**Crystals that contain oxygen: density and net spin moment per atom**

The table below lists density and net spin moment per atom for 7 crystals that contain oxygen, all calculated with r2SCAN+D3(BJ) in VASP.

| crystal | density (g/cm³) | net moment per atom (μB) |
|---|---|---|
| CuPbH12N2O6 (P-1) | 3.95 | 0.05 |
| CuH4Cl2O2 (Pmna) | 2.67 | 0.11 |
| CuAs2O4 (P4_2/mbc) | 4.56 | 0.14 |
| CuGeO3 (Pmma) | 5.24 | 0.20 |
| MoO2 (rutile) | 6.22 | 0.67 |
| Cd2FeClO3 (P4/nmm) | 6.28 | 0.68 |
| Nd2TeO2 (P-3m1) | 7.18 | 1.20 |

Roughly speaking, density follows net spin moment per atom: a larger net spin moment per atom mostly goes with a higher density. CuH4Cl2O2 and CuPbH12N2O6 don't fit this. The net spin moment per atom of CuH4Cl2O2 is larger (0.11 μB vs. 0.05 μB), but its density of 2.67 g/cm³ is lower than the 3.95 g/cm³ of CuPbH12N2O6. The density of Nd2TeO2 is highest in the table at 7.18 g/cm³, while that of CuH4Cl2O2 is lowest at 2.67 g/cm³. If we group the 4 crystals that contain copper on their own, their density averages 4.11 g/cm³. The others average 6.56 g/cm³.

Whether all of these crystals can be made is not something these calculations tell us, and some of them exist only on paper.